### Lattice parameter c, density, lattice parameter b and volume per atom of crystals of space group Pmn2_1 that contain silicon

This table holds calculated lattice parameter c, density, lattice parameter b and volume per atom for 9 crystals of space group Pmn2_1 that contain silicon. The method was optB88-vdW, and the program was SIESTA.

```
crystal     c (Å)  density (g/cm³)   b (Å)  volume per atom (Å³)
ScNbSi2    5.1969             4.80  6.9880                  16.8
ScVSi2     5.0835             4.03  6.7875                  15.7
TiNiSiGe   5.1386             5.99  5.7808                  14.4
NiPtSi2    5.8923             9.05  5.4657                  14.2
NiPdSi2    5.9804             6.55  5.4973                  14.0
NiIrSi2    5.9555             9.23  5.3139                  13.8
Ni2SiGe    5.7702             6.86  5.3794                  13.2
Cu2HgSiO4  5.7718             7.08  5.1849                  12.3
CoNiSi2    5.8113             5.91  5.2273                  12.2
```

Crystals with a larger lattice parameter c mostly have a higher density as well. An exception is NiPdSi2. Its lattice parameter c, 5.9804 Å, is larger than that of NiPtSi2, 5.8923 Å, but its density, 6.55 g/cm³, is lower than the 9.05 g/cm³ of NiPtSi2. For NiPdSi2 and NiIrSi2 the lattice parameters c are nearly equal, 5.9804 Å and 5.9555 Å, while the densities differ clearly, 6.55 g/cm³ and 9.23 g/cm³. The largest lattice parameter c is that of NiPdSi2, at 5.9804 Å, and the smallest is that of ScVSi2, at 5.0835 Å. Split by whether they contain nickel, the crystals give mean lattice parameters c of 5.7580 Å for the 6 that do and 5.3507 Å for the others.